# A table of distance to the site's neighbours and change in volume per atom for point defects in crystals that contain silicon

To get a feel for how such data can be read, we start from a table of 7 point defects in crystals that contain silicon. Their distance to the site's neighbours and change in volume per atom were calculated with LDA in GPAW 26.7.0.

```
crystal	crystal structure	defect	mean distance to neighbours (Å)	change in volume (%)
SiO2	P4_2/mnm	Pd-doped, cell of 24 atoms	1.914	3.8
SiGe9	R3m	Sb-doped, cell of 30 atoms	2.617	2.3
SiGe2Sn	P-4m2	12.5% Sb	2.630	0.7
Si7Ge	P-42m	Ga-doped, +2.4% biaxial strain in the (001) plane, cell of 32 atoms	2.415	0.2
Si3Ge3Sn2	P3m1	Ga-doped, cell of 32 atoms	2.438	0.1
Si4Ge5Sn	I-4	8.33% B	2.105	-2.8
RuSi	P2_13	25% Fe	2.623	-3.9
```

If we compare the distance to the site's neighbours with the change in volume per atom, no clear pattern appears in these data.